The density, lattice parameter c and volume per atom given here for 6 crystals of the CdI2 type that contain tellurium are computed values. They come from PET-OMat-S calculations carried out with UPET 0.3.1. The mean atomic mass is derived from the formula of each crystal. It is not an output of the calculations.

```
crystal  density (g/cm³)  mean atomic mass (u)   c (Å)  volume per atom (Å³)
IrTe2               9.78                149.14  5.4731                  25.3
VTe2                6.18                102.05  7.3164                  27.4
PtTe2               9.56                150.09  5.4200                  26.1
PdTe2               7.89                120.54  5.1826                  25.4
NiTe2               7.62                104.63  5.2495                  22.8
RhTe2               8.01                119.37  5.4562                  24.7
```

There is a tendency for density and mean atomic mass to move in the same direction. Crystals with a higher density mostly show a higher mean atomic mass. Compare IrTe2 with PtTe2. The density is 9.78 g/cm³ for IrTe2 and 9.56 g/cm³ for PtTe2. The mean atomic mass, however, is 149.14 u for IrTe2 and 150.09 u for PtTe2, so that of IrTe2 is lower. Density equals the mean atomic mass divided by the volume per atom. With the mass in u and the volume in Å³, the quotient is multiplied by 1.6605 to give g/cm³.